### Crystals of space group Pmmm that contain phosphorus, calculated formation energy, lattice parameter c and minimum optical phonon frequency

For 7 crystals of space group Pmmm that contain phosphorus, the table gives the formation energy, lattice parameter c and minimum optical phonon frequency, as calculated with PET-OMAD-S in UPET 0.3.1.

```
crystal	formation energy (eV/atom)	c (Å)	min. optical phonon at Γ (cm⁻¹)
Tl2Pt10AsP	-0.1945	7.99	52.65
LiLaPbP2	-0.7068	6.58	-54.36
LiYInP2	-0.6951	6.36	-35.39
LiLaSnP2	-0.7432	6.26	25.53
LiLaGeP2	-0.7491	5.80	74.41
LiYZnP2	-0.7770	5.68	73.19
LiYAuP2	-0.8548	5.66	77.06
```

In most cases, the crystal with the larger lattice parameter c has the lower minimum optical phonon frequency. Tl2Pt10AsP and LiYInP2 go against this. Tl2Pt10AsP has the larger lattice parameter c (7.99 Å against 6.36 Å), yet its minimum optical phonon frequency is higher: 52.65 cm⁻¹ against -35.39 cm⁻¹. Minimum optical phonon frequency: maximum 77.06 cm⁻¹ (LiYAuP2), minimum -54.36 cm⁻¹ (LiLaPbP2). The minimum optical phonon frequency falls step by step along LiLaGeP2 74.41 cm⁻¹, LiLaSnP2 25.53 cm⁻¹, LiLaPbP2 -54.36 cm⁻¹, where one element is replaced by the next in its group. Negative entries in the phonon table denote imaginary frequencies. Their presence shows that the structure is not stable in this form.